## Calculated substitution energy, change in volume per atom and distance to the site's neighbours for point defects in crystals that contain gallium

Here are 19 point defects in crystals that contain gallium, each with its substitution energy, change in volume per atom and distance to the site's neighbours. None of these numbers is measured. They come from PET-OMAD-S calculations that I ran in UPET.

```
crystal      crystal structure                                                                defect  substitution energy (eV)  change in volume (%)  mean distance to neighbours (Å)
Ga4SiPb                    R3m                                            As-doped, cell of 24 atoms                      -0.4                  -3.0                           2.8051
AlGa3Sb4                 P-43m                                            Sn-doped, cell of 32 atoms                       0.3                   1.3                           2.8040
AlGa2In3As6               P3m1                                            Te-doped, cell of 36 atoms                       0.1                   1.7                           2.7866
AlGaMo6                   Pm-3                                            Zn-doped, cell of 32 atoms                       0.8                  -0.1                           2.7409
GaSb                  wurtzite                                            Ge-doped, cell of 36 atoms                       0.6                   0.3                           2.6727
GaNiPdAs                Pmn2_1                                            Pt-doped, cell of 32 atoms                       0.0                   0.2                           2.6698
GaAlAs2                   P3m1  Sn-doped, −0.8% biaxial strain in the (0001) plane, cell of 36 atoms                       0.9                   0.5                           2.5953
GaInPt            half-Heusler                                            Zn-doped, cell of 24 atoms                       0.2                  -1.6                           2.5696
Al2GaBSb4                 P3m1                                            Zn-doped, cell of 32 atoms                       0.3                  -0.6                           2.5624
GaBi               zinc blende                                             S-doped, cell of 32 atoms                      -0.7                  -1.9                           2.5205
GaInSbAs                  P3m1                                             P-doped, cell of 36 atoms                       0.1                  -0.7                           2.5058
GaInCuAgSe4                I-4                                            Zn-doped, cell of 32 atoms                       0.0                  -1.8                           2.4583
Al3GaBiAs3                 R3m                                            Zn-doped, cell of 32 atoms                       0.2                  -0.3                           2.4541
Ga4AsP3                  P-4m2                                            Al-doped, cell of 32 atoms                      -0.3                   0.1                           2.3998
Ta2GaC                P6_3/mmc                                             P-doped, cell of 32 atoms                       1.8                   2.8                           2.3204
AlGaPN                    Pmm2                                            Sn-doped, cell of 32 atoms                       1.1                   1.8                           2.2936
Ga2InN3                   P3m1                                            Sb-doped, cell of 36 atoms                       1.7                   0.7                           2.1708
GaIn3N4                   P3m1                                            Al-doped, cell of 32 atoms                      -1.6                  -0.5                           1.9810
ScGaCu2O4                P-3m1                                            Si-doped, cell of 32 atoms                      -0.7                  -1.5                           1.8514
```

If I sort the table by substitution energy, P-doped Ta2GaC comes out on top at 1.8 eV and Al-doped GaIn3N4 at the bottom at -1.6 eV. The change in volume per atom and the substitution energy largely move in step: the larger the one, the higher the other, as a rule. The tendency does not hold for Te-doped AlGa2In3As6 compared with Zn-doped AlGaMo6. Although the change in volume per atom of Te-doped AlGa2In3As6 is larger (1.7 % against -0.1 %), its substitution energy, 0.1 eV, is lower than the 0.8 eV of Zn-doped AlGaMo6. All defects here are neutral, and I give their energies for atoms exchanged with the pure elements.